### Crystals of space group R3 and their band gaps

For 15 crystals of space group R3 we compute the band gaps with PBE, using CP2K 2026.2, and collect the results in the table below. The geometries rest on LDA, with which we relax each crystal before the calculations reported here. The mean atomic mass does not come from the calculations. It follows directly from the formula.

| crystal | band gap (eV) | mean atomic mass (u) |
|---|---|---|
| ScAl5N6 | 3.911 | 21.99 |
| Al3GaO6 | 5.093 | 24.67 |
| Sc2AlGaO6 | 4.489 | 28.26 |
| YSc2AlO6 | 4.608 | 30.18 |
| Mg2ZrGeO6 | 4.250 | 30.85 |
| NaLiNb2O6 | 3.207 | 31.17 |
| Sc2AlInO6 | 4.135 | 32.77 |
| Mg2GeSnO6 | 3.404 | 33.59 |
| Mg2HfGeO6 | 4.288 | 39.57 |
| NaLiTaNbO6 | 3.283 | 39.98 |
| Sc2AlBiO6 | 2.701 | 42.19 |
| NaLiTa2O6 | 3.574 | 48.78 |
| GaIn3O6 | 1.558 | 51.02 |
| Ru4Si3Ge | 0.202 | 70.15 |
| Os4Si3Ge | 0.494 | 114.73 |

As a rule, though not without exception, the crystals with the higher mean atomic mass show the smaller band gap. YSc2AlO6 and ScAl5N6 depart from the trend. With a mean atomic mass of 30.18 u, YSc2AlO6 exceeds ScAl5N6 (21.99 u), yet the band gap of YSc2AlO6, 4.608 eV, is larger than that of ScAl5N6, 3.911 eV. Averaged over the 12 crystals that contain oxygen, the band gap is 3.716 eV. For the rest of the table it is 1.536 eV. For the band gap, Al3GaO6 marks the upper end of the table at 5.093 eV, and Ru4Si3Ge marks the lower end at 0.202 eV.

Not every crystal in this set is known to be makeable, since calculations of this kind do not decide the question. Some exist only on paper.